Using the unnamed code, the maximum gap near the Fermi level and distance to the site's neighbours of 10 mercury-doped crystals that contain sulfur were calculated with PBEsol. The results are tabulated below.

```
crystal,crystal structure,defect,max. gap near the Fermi level (eV),mean distance to neighbours (Å)
ScTlS2,P6_3/mmc,"Hg-doped, +1% biaxial strain in the (0001) plane, cell of 32 atoms",0.465,2.695
MgZn2CdS4,P3m1,"Hg-doped, cell of 32 atoms",1.421,2.504
Zn4SeS3,R3m,"Hg-doped, cell of 32 atoms",1.367,2.502
CdS,wurtzite,"Hg-doped, cell of 36 atoms",0.986,2.543
AlAgS2,P3m1,"Hg-doped, cell of 36 atoms",1.263,2.656
Cu2AgPS4,I-42m,"Hg-doped, cell of 32 atoms",0.834,2.541
GaCuS2,I-42d,"Hg-doped, cell of 32 atoms",0.529,2.539
MgS,P6_3mc,"Hg-doped, cell of 48 atoms",2.722,2.539
Na2H6SeSO10,P1,"Hg-doped, cell of 40 atoms",2.254,2.657
Zn2Cd2SeS3,R3m,"Hg-doped, cell of 48 atoms",0.393,2.519
```

Hg-doped MgS shows the largest maximum gap near the Fermi level of the table and Hg-doped Zn2Cd2SeS3 the smallest. The distance to the site's neighbours and the maximum gap near the Fermi level do not appear to be related in any clear way here. The crystals Hg-doped AlAgS2 and Hg-doped Na2H6SeSO10 have nearly the same distance to the site's neighbours (2.656 Å and 2.657 Å) but clearly different values of maximum gap near the Fermi level (1.263 eV and 2.254 eV).